# Point defects in crystals that contain tungsten: outward shift of the neighbours and defect formation energy

For 13 point defects in crystals that contain tungsten, the outward shift of the neighbours and defect formation energy were calculated with PET-MAD-S 1.6, using UPET. The results are given in the following table.

| crystal | crystal structure | defect | mean outward shift of neighbours (Å) | defect formation energy (eV) |
|---|---|---|---|---|
| NbWS4 | – | Nb vacancy, sheet, cell of 35 atoms | 0.046 | 6.741 |
| WMoS4 | – | S-on-Mo antisite, sheet, cell of 36 atoms | 0.086 | 5.934 |
| Ta3WMo2 | Amm2 | Ta vacancy (next to 2 Mo, 4 Ta and 2 W), cell of 35 atoms | −0.060 | 3.428 |
| WMo8 | I4/mmm | Mo vacancy (next to 6 Mo and 2 W), cell of 26 atoms | −0.018 | 2.806 |
| WMoSi4 | P2 | W vacancy (site 1 of 3), cell of 35 atoms | −0.053 | 2.165 |
| CuW | P4/mmm | Cu vacancy, cell of 31 atoms | −0.022 | 2.002 |
| W3MoSi8 | Cmmm | Si vacancy (next to 3 Mo, 5 Si and 2 W), cell of 35 atoms | −0.029 | 1.734 |
| WMoN2 | P6_3/mmc | N vacancy, cell of 31 atoms | −0.058 | 1.522 |
| TiWSi4 | F222 | Si vacancy (next to 5 Si, 3 Ti and 2 W), cell of 35 atoms | −0.032 | 1.295 |
| WMoC | P2_12_12 | C vacancy (next to 4 Mo and 2 W), cell of 23 atoms | −0.040 | 1.204 |
| WMo2Si6 | C222 | Si vacancy (next to 4 Mo, 5 Si and 1 W), cell of 35 atoms | −0.049 | 0.661 |
| TaW2MoN4 | P3m1 | W-on-Mo antisite, cell of 32 atoms | −0.024 | 0.336 |
| V4W3 | I4/mmm | V-on-W antisite (8-fold site), cell of 35 atoms | −0.009 | 0.110 |

Among these crystals the defect formation energy is highest for the Nb vacancy in NbWS4 (6.741 eV) and lowest for the V-on-W antisite in V4W3 (0.110 eV). Within this set, the defect formation energy gives no clear indication of the outward shift of the neighbours.